The table below lists the mean nearest-neighbour distance and density of 12 crystals that contain silicon. All values were calculated with r2SCAN in the unnamed code.

```
crystal     structure  mean nearest-neighbour distance (Å)  density (g/cm³)
Ti2PtMoSi4         Pm                               2.4678            6.952
HfVSi4           Amm2                               2.5011            6.503
NiSiGe         P4/nmm                               2.3774            6.246
HfSi2GeO8       I-4m2                               1.6904            5.985
Ti2SiGe          P2/m                               2.6141            5.373
AuSi2P3          Imm2                               2.2597            5.016
MgSi2SnO7          C2                               1.6992            4.175
CuSi4            Ccce                               2.4169            4.036
SiGe               Cm                               2.3825            3.917
Si8GeSnC2          Cm                               2.1289            3.469
Si4Ge3CO16         C2                               1.5814            3.121
Mg3ZnSi2        Pn-3m                               2.6945            2.680
```

The density does not follow the mean nearest-neighbour distance in any evident way.